The table lists the Poisson's ratio, longitudinal speed of sound and transverse speed of sound of 12 crystals of two elements, calculated with PET-MAD-S 1.6 in UPET 0.3.1.

| crystal | Poisson's ratio | longitudinal speed of sound (km/s) | transverse speed of sound (km/s) |
|---|---|---|---|
| TaW (CsCl type) | 0.36 | 3.83 | 1.79 |
| LaN (rock salt) | 0.26 | 5.80 | 3.28 |
| Ge7Pb (Pmm2) | 0.26 | 4.03 | 2.28 |
| RuBi2 (Pnnm) | 0.25 | 3.92 | 2.26 |
| AgW3 (P2/m) | 0.31 | 4.64 | 2.46 |
| Ge7C (P3m1) | 0.24 | 5.10 | 2.97 |
| BiO2 (fluorite) | 0.23 | 4.59 | 2.70 |
| NbW (CsCl type) | 0.34 | 4.21 | 2.06 |
| SrLa (R-3m) | 0.28 | 2.45 | 1.36 |
| YGa2 (P6/mmm) | 0.24 | 4.72 | 2.75 |
| NbRu2 (I4/mmm) | 0.41 | 5.24 | 2.09 |
| InAs (rock salt) | 0.29 | 3.85 | 2.10 |

A higher transverse speed of sound generally goes with a lower Poisson's ratio. An exception is LaN. With a higher transverse speed of sound than BiO2 (3.28 km/s and 2.70 km/s), it has the higher Poisson's ratio (0.26 and 0.23).

Likewise, the transverse speed of sound of NbRu2 is higher than that of SrLa (2.09 km/s against 1.36 km/s), but its Poisson's ratio, at 0.41, is higher than that of SrLa (0.28). Dividing the table by whether the crystals contain tungsten gives 3 crystals with a mean Poisson's ratio of 0.34 and a remainder with a mean of 0.27.